Crystals that contain tin: calculated band gaps

The table below lists the band gaps of 13 crystals that contain tin, as calculated with HSEsol in VASP. All crystal structures had been relaxed with PBE+D3(BJ) before the present calculations were made. It should be kept in mind that the mean atomic mass follows from the composition and was not calculated.

```
crystal     structure  mean atomic mass (u)  band gap (eV)
SnF4           I4/mmm                    39           5.09
SiSnS4          P-4m2                    46           2.29
MgZnSn2O4      P4/nmm                    49           2.13
ZrSnS4           P2/m                    56           0.39
SnS2            Fd-3m                    61           1.83
SnS2            I-42d                    61           2.56
TiSnSe2S2          Pm                    65           0.00
Ge2SnSe3S3       P31m                    66           0.83
Sn2SeS3            Pm                    69           1.60
ZrSn3Se4S4       P3m1                    74           0.76
SnSeS            C2/m                    77           1.33
MoSnSe4         P-6m2                    88           0.00
SiSnSb2           R3m                    98           0.00
```

The 6 crystals that contain selenium have a mean band gap of 0.75 eV, compared with 2.04 eV for the remaining crystals. In general, crystals with a higher mean atomic mass have a smaller band gap, although the relation is not strict. The tendency is not followed by Sn2SeS3 and ZrSnS4. Here Sn2SeS3 has the higher mean atomic mass, 69 u compared with 56 u, while its band gap of 1.60 eV is larger than the value of 0.39 eV for ZrSnS4.